Calculated mean nearest-neighbour distance and density for 10 crystals that contain oxygen (PET-OMat-S, UPET). Mean atomic mass comes straight from the formula, not from the calculations.

```
crystal               structure  mean nearest-neighbour distance (Å)  mean atomic mass (u)  density (g/cm³)
Ce2SnO6                   P-3m1                                 2.28                  55.0             7.07
Cd2SnO4                    Pbam                                 2.16                  58.2             7.26
NaSr2LaTi4O12             P-42m                                 2.09                  36.0             4.97
Sr3MgPtO6                  R-3c                                 2.18                  52.6             6.26
Y2Si2O7                  P2_1/c                                 1.76                  31.5             3.96
HfNbO4                     R-3m                                 2.19                  55.9             8.60
Sr2WO5                     Pnma                                 2.07                  54.9             6.33
SmAgO3         cubic perovskite                                 2.19                  61.2             7.63
ScBBi2O6                     R3                                 1.82                  57.0             6.55
RuPbO3         cubic perovskite                                 2.16                  71.3             9.31
```

Range of density: from 3.96 g/cm³ for Y2Si2O7 up to 9.31 g/cm³ for RuPbO3. The density broadly follows the mean atomic mass: a higher mean atomic mass usually comes with a higher density. Against the trend, Cd2SnO4 has a density of 7.26 g/cm³, lower than the 8.60 g/cm³ of HfNbO4, even though its mean atomic mass of 58.2 u is higher than the 55.9 u of HfNbO4. Although its atoms are heavier, Cd2SnO4 is less dense than HfNbO4 because its volume per atom is larger, 13.313 Å³ compared with 10.788 Å³. For HfNbO4 and Sr2WO5 the mean atomic mass is almost equal (55.9 u, 54.9 u), while the density is 8.60 g/cm³ for the first and 6.33 g/cm³ for the second.